For 9 oxygen vacancies, the outward shift of the neighbours and maximum gap near the Fermi level were calculated with r2SCAN, using VASP 6.6.1. The results are given in the following table.

<table>
<tr><th>crystal</th><th>crystal structure</th><th>defect</th><th>mean outward shift of neighbours (Å)</th><th>max. gap near the Fermi level (eV)</th></tr>
<tr><td>WMoO6</td><td>P4cc</td><td>O vacancy (next to 1 Mo), cell of 31 atoms</td><td>0.655</td><td>1.392</td></tr>
<tr><td>Ti3GeO8</td><td>Cm</td><td>O vacancy (site 6 of 8), cell of 35 atoms</td><td>0.219</td><td>3.255</td></tr>
<tr><td>MgV2O6</td><td>C2/m</td><td>O vacancy (3-fold site), cell of 26 atoms</td><td>0.137</td><td>2.390</td></tr>
<tr><td>Ta2O5</td><td>C2/c</td><td>O vacancy (site 3 of 3), cell of 27 atoms</td><td>−0.005</td><td>2.193</td></tr>
<tr><td>ZrHf2TiO8</td><td>P-42m</td><td>O vacancy (3-fold site), cell of 23 atoms</td><td>−0.011</td><td>2.814</td></tr>
<tr><td>Mg2Sn3O8</td><td>P6_3mc</td><td>O vacancy (next to 3 Sn), cell of 25 atoms</td><td>−0.052</td><td>1.669</td></tr>
<tr><td>Al2SiO5</td><td>Pnma</td><td>O vacancy (next to 3 Al), cell of 31 atoms</td><td>−0.085</td><td>3.793</td></tr>
<tr><td>LaScSi2O7</td><td>C2</td><td>O vacancy (site 2 of 4), cell of 32 atoms</td><td>−0.233</td><td>4.159</td></tr>
<tr><td>Mg4SiGeO8</td><td>P3m1</td><td>O vacancy (site 4 of 4), cell of 27 atoms</td><td>−0.261</td><td>3.429</td></tr>
</table>

In general, the maximum gap near the Fermi level is smaller where the outward shift of the neighbours is larger. Against the tendency, the O vacancy in Ti3GeO8 shows a larger outward shift of the neighbours than the O vacancy in Mg2Sn3O8 (0.219 Å against −0.052 Å) together with a larger maximum gap near the Fermi level (3.255 eV against 1.669 eV). The mean outward shift of the neighbours is −0.193 Å among the 3 crystals that contain silicon and 0.157 Å among the remainder.